# Crystals of space group P2_1/m compared by mean nearest-neighbour distance and density

The table below gives the mean nearest-neighbour distance and density of 13 crystals of space group P2_1/m, calculated with SevenNet-l3i5 in SevenNet. The mean atomic mass in the table is not a calculated result. It follows directly from the chemical formula.

<table>
<tr><th>crystal</th><th>mean nearest-neighbour distance (Å)</th><th>density (g/cm³)</th><th>mean atomic mass (u)</th></tr>
<tr><td>Zr2SiGe</td><td>2.647</td><td>6.4</td><td>70.8</td></tr>
<tr><td>TiTaSi4</td><td>2.525</td><td>6.4</td><td>56.9</td></tr>
<tr><td>Hf2NiPtSi2</td><td>2.495</td><td>11.9</td><td>111.2</td></tr>
<tr><td>Pd2SiGe</td><td>2.486</td><td>8.2</td><td>78.4</td></tr>
<tr><td>Pt2SiGe</td><td>2.471</td><td>12.5</td><td>122.7</td></tr>
<tr><td>Ni2SiGe</td><td>2.321</td><td>7.0</td><td>54.5</td></tr>
<tr><td>HfTi2N3</td><td>2.139</td><td>8.5</td><td>52.7</td></tr>
<tr><td>BaTeCNCl</td><td>2.091</td><td>3.8</td><td>65.3</td></tr>
<tr><td>Ca2FeSbO6</td><td>2.071</td><td>4.8</td><td>35.4</td></tr>
<tr><td>HfSnO4</td><td>2.061</td><td>8.4</td><td>60.2</td></tr>
<tr><td>SrTeO3</td><td>2.053</td><td>5.1</td><td>52.6</td></tr>
<tr><td>BaCNClO</td><td>1.930</td><td>3.5</td><td>43.0</td></tr>
<tr><td>MnWB4</td><td>1.884</td><td>8.9</td><td>47.0</td></tr>
</table>

You will see that mean atomic mass and mean nearest-neighbour distance tend to rise together: where the mean atomic mass is higher, the mean nearest-neighbour distance is mostly larger as well. A counterexample is Pt2SiGe, which has a higher mean atomic mass than Zr2SiGe (122.7 u against 70.8 u) and still a mean nearest-neighbour distance that is smaller (2.471 Å against 2.647 Å). Of all the crystals listed, Zr2SiGe has the largest mean nearest-neighbour distance (2.647 Å) and MnWB4 the smallest (1.884 Å). Consider Ni2SiGe 2.321 Å, Pd2SiGe 2.486 Å, Pt2SiGe 2.471 Å. One element moves down its group each time, yet the mean nearest-neighbour distance does not change in one direction only.